# Calculated effective electron mass, minimum direct gap and effective hole mass of crystals that contain zinc

Calculations with PBE in CP2K supply the effective electron mass, minimum direct gap and effective hole mass of the 16 crystals that contain zinc shown below. All structures used here were first relaxed with PBEsol. It should be understood that the mean atomic mass follows from the formula and is not a calculated result.

| crystal | structure | electron mass (mₑ) | minimum direct gap (eV) | mean atomic mass (u) | hole mass (mₑ) |
|---|---|---|---|---|---|
| Zn2GeO3 | Imm2 | 0.6 | 0.93 | 42 | 1.357 |
| La2ZnSnO6 | P4/mmm | 0.6 | 2.51 | 56 | 0.729 |
| Mg3ZnO4 | P3m1 | 0.3 | 2.12 | 25 | 0.995 |
| ZnSiN2 | R3m | 0.3 | 0.84 | 30 | 0.636 |
| MgZn3O4 | Amm2 | 0.2 | 1.30 | 36 | 0.609 |
| MgZn7O8 | Pm | 0.2 | 1.02 | 38 | 0.552 |
| ZnGa2Se2S2 | C2 | 0.2 | 1.83 | 61 | 0.337 |
| Zn3CdS4 | P3m1 | 0.2 | 1.63 | 55 | 0.489 |
| Zn5HgS6 | P3m1 | 0.2 | 1.00 | 60 | 0.521 |
| Zn6Cd2Se3S5 | P3m1 | 0.1 | 0.88 | 63 | 0.397 |
| MgZnCd2O4 | Amm2 | 0.1 | 0.43 | 47 | 0.305 |
| MgZn3Se4 | Pm | 0.1 | 1.51 | 67 | 0.311 |
| Zn6Te5Se | P3m1 | 0.1 | 0.73 | 92 | 0.228 |
| MgZn4Cd3O8 | Pm | 0.1 | 0.39 | 47 | 0.350 |
| ZnCd2SeS2 | P3m1 | 0.1 | 0.71 | 72 | 0.320 |
| Zn5Te3Se2 | R3m | 0.1 | 0.61 | 87 | 0.214 |

As a rule, the effective electron mass and the effective hole mass rise together in this table, although individual crystals may depart from this. An exception is found in ZnGa2Se2S2 and Zn6Cd2Se3S5. The effective electron mass of ZnGa2Se2S2 is larger (0.2 mₑ against 0.1 mₑ), but its effective hole mass, at 0.337 mₑ, is smaller than that of Zn6Cd2Se3S5, at 0.397 mₑ. The effective hole mass ranges from 0.214 mₑ for Zn5Te3Se2 to 1.357 mₑ for Zn2GeO3.